This table covers 8 crystals that contain copper. Its columns give the shear modulus, mean nearest-neighbour distance, elastic constant C11 and bulk modulus, computed with BEEF-vdW using VASP.

| crystal | shear modulus (GPa) | mean nearest-neighbour distance (Å) | C11 (GPa) | bulk modulus (GPa) |
|---|---|---|---|---|
| AlCuTe2 (I-42d) | 23.0 | 2.642 | 66.66 | 47 |
| TlCuS2 (P-4m2) | 19.2 | 2.424 | 83.62 | 51 |
| BaSrCu2S2F2 (P4mm) | 27.2 | 2.496 | 102.27 | 56 |
| CuInS2 (P-4m2) | 24.3 | 2.399 | 103.53 | 60 |
| CuPd2Ge (Heusler) | 17.9 | 2.671 | 132.96 | 131 |
| Ti3Cu (Pm-3n) | 50.7 | 2.576 | 212.65 | 119 |
| TaCuRu2 (Heusler) | 75.5 | 2.668 | 273.89 | 222 |
| Hf3CuN4 (Pm-3m) | 138.7 | 2.248 | 468.64 | 248 |

The bulk modulus and the elastic constant C11 tend to move together. A higher bulk modulus usually comes with a higher elastic constant C11. There can be exceptions. CuPd2Ge and Ti3Cu break the pattern. The bulk modulus of CuPd2Ge is higher: 131 GPa against 119 GPa. But its elastic constant C11 is lower: 132.96 GPa against 212.65 GPa. 3 of the crystals contain sulfur. Their average elastic constant C11 comes to 96.47 GPa. The other crystals average 230.96 GPa. In the table, Hf3CuN4 has the highest elastic constant C11. That value is 468.64 GPa. At the other end sits AlCuTe2, with 66.66 GPa.